The following elastic constant C44 and Debye temperature of 10 crystals that contain rubidium come from calculations I ran in VASP with PBE.

```
crystal,structure,C44 (GPa),elastic Debye temperature (K)
CsRbHfCl6,F-43m,5.3,120.4
CsRbSnCl6,F-43m,5.5,127.7
RbPbBr3,cubic perovskite,3.5,127.9
RbHgBr3,cubic perovskite,6.2,129.5
Rb2HfCl6,Fm-3m,5.9,130.3
RbSnBr3,cubic perovskite,4.2,143.6
RbGeBr3,cubic perovskite,8.4,179.4
Cs2RbGaF6,Fm-3m,9.8,217.5
RbF,rock salt,10.5,219.8
RbLiS,P6_3/mmc,15.8,288.4
```

Where the elastic constant C44 is higher, the Debye temperature tends to be higher too. The tendency does not hold for CsRbHfCl6 and RbPbBr3. Although CsRbHfCl6 has the higher elastic constant C44, 5.3 GPa compared with 3.5 GPa, its Debye temperature of 120.4 K is lower than the 127.9 K of RbPbBr3. Another case I noted: the elastic constant C44 of CsRbSnCl6 is higher than that of RbSnBr3 (5.5 GPa and 4.2 GPa), while its Debye temperature, at 127.7 K, is lower than the 143.6 K I obtained for RbSnBr3. I find the largest value of Debye temperature for RbLiS, 288.4 K, and the smallest for CsRbHfCl6, 120.4 K.